I ran mBEEF calculations in VASP 6.6.1 for 9 crystals that contain niobium, and the table below gives the density and density of states near the Fermi level that came out of them. The mean atomic mass is listed only for reference, since it follows from the formula rather than from the calculations.

| crystal | structure | density (g/cm³) | DOS within 0.2 eV of the Fermi level (states/eV per atom) | mean atomic mass (u) |
|---|---|---|---|---|
| TaNbW2 | Heusler | 16.4 | 0.616 | 160.38 |
| NbAl2W5 | P-4m2 | 14.5 | 0.279 | 133.26 |
| NbW | Cmmm | 14.1 | 0.563 | 138.37 |
| Ta3NbMo4 | P4/mmm | 13.1 | 0.610 | 127.44 |
| TaNbWC3 | P3m1 | 12.8 | 0.384 | 82.29 |
| NbMo3 | Immm | 10.0 | 0.490 | 95.19 |
| Nb6AlIn | Pm-3 | 8.2 | 1.267 | 87.40 |
| Nb2VC3 | P-3m1 | 7.3 | 0.410 | 45.46 |
| TiNbAlC | P-3m1 | 5.3 | 0.297 | 44.94 |

TaNbW2 comes out with the highest density in the table (16.4 g/cm³), and TiNbAlC with the lowest density (5.3 g/cm³). The density follows the mean atomic mass fairly well, in the sense that crystals whose mean atomic mass is higher mostly have a higher density too. Not every pair fits, though. NbW has a mean atomic mass of 138.37 u and NbAl2W5 one of 133.26 u, so NbW is the one with the higher mean atomic mass, and still its density of 14.1 g/cm³ is lower than the 14.5 g/cm³ of NbAl2W5. Among the crystals that contain tungsten, of which there are 4, the mean density comes to 14.4 g/cm³. The other crystals have a mean of 8.8 g/cm³.